**Computed elastic constant C12, Fermi velocity, transverse speed of sound and lattice parameter a of crystals of the Cu3Au type**

I calculated elastic constant C12, Fermi velocity, transverse speed of sound and lattice parameter a for 7 crystals of the Cu3Au type with r2SCAN, using VASP. The results are collected in the table below.

\begin{tabular}{lrrrr}
\hline
crystal & C12 (GPa) & mean Fermi velocity (×10⁵ m/s) & transverse speed of sound (km/s) & a (Å) \\
\hline
NiAg3 & 113.30 & 5.002 & 1.8 & 3.96 \\
TaRu3 & 241.94 & 5.066 & 3.1 & 3.88 \\
NiCu3 & 160.17 & 5.154 & 2.5 & 3.55 \\
Mg3Ni & 54.62 & 7.687 & 3.2 & 4.11 \\
La3Mg & 19.11 & 3.772 & 1.9 & 5.14 \\
NbCd3 & 82.15 & 4.966 & 2.4 & 4.28 \\
NiAu3 & 161.01 & 4.825 & 1.1 & 3.98 \\
\hline
\end{tabular}

The highest transverse speed of sound in the table belongs to Mg3Ni (3.2 km/s), the lowest to NiAu3 (1.1 km/s). On the whole, a higher Fermi velocity goes with a higher transverse speed of sound in this table. This does not hold for NiAg3 and La3Mg. Although NiAg3 has the higher Fermi velocity (5.002 ×10⁵ m/s against 3.772 ×10⁵ m/s), its transverse speed of sound of 1.8 km/s is lower than that of La3Mg, 1.9 km/s. With Fermi velocities of 5.002 ×10⁵ m/s and 5.066 ×10⁵ m/s, NiAg3 and TaRu3 are nearly alike in this respect, but not in transverse speed of sound, which is 1.8 km/s and 3.1 km/s.